### Maximum atomic spin moment and gap between filled and empty levels for a set of point defects in crystals that contain sulfur

The table below lists maximum atomic spin moment and gap between filled and empty levels for 13 point defects in crystals that contain sulfur. All values were calculated with HSE06@PBE in GPAW. The crystal structures were relaxed beforehand with PBEsol.

```
crystal     crystal structure                                              defect  max. spin moment of an atom (μB)  gap between filled and empty levels (eV)
Sr2SnS4                  Ama2                                            6.25% Cl                              0.19                                       0.8
SrB4S7                 Pmn2_1                                            7.14% As                              0.28                                       1.5
ZnHgSeSO8                  Pm                           N-doped, cell of 24 atoms                              0.30                                       2.0
MgS                    P6_3mc                    H interstitial, cell of 33 atoms                              0.20                                       2.0
Cs2HgS2                  Pbam                          Ag-doped, cell of 30 atoms                              0.18                                       0.8
BaCSNCl                P2_1/m                                              25% As                              0.20                                       1.7
CsHSO4                 P2_1/c                           F-doped, cell of 28 atoms                              0.24                                       2.8
K3NaS2O8                P-3m1                         S vacancy, cell of 27 atoms                              1.01                                       3.2
Al2SeS                      –                   As-doped, sheet, cell of 32 atoms                              0.19                                       1.0
ZnCdC4S4N4                I-4                         C vacancy, cell of 27 atoms                              0.41                                       2.2
BaB2S4                     Cc           B vacancy (3-fold site), cell of 27 atoms                              0.27                                       1.3
Cs6ZnSnS6                  Cm                          Cl-doped, cell of 28 atoms                              0.17                                       0.9
InPS4                      C2  12.5% As, +0.75% biaxial strain in the (100) plane                              0.29                                       1.4
```

The gap between filled and empty levels and the maximum atomic spin moment broadly rise together: where the gap between filled and empty levels is larger, the maximum atomic spin moment is mostly larger. The trend does not hold for the H interstitial in MgS and InPS4 with 12.5% As. Although the H interstitial in MgS has the larger gap between filled and empty levels (2.0 eV versus 1.4 eV), its maximum atomic spin moment of 0.20 μB is smaller than the 0.29 μB of InPS4 with 12.5% As.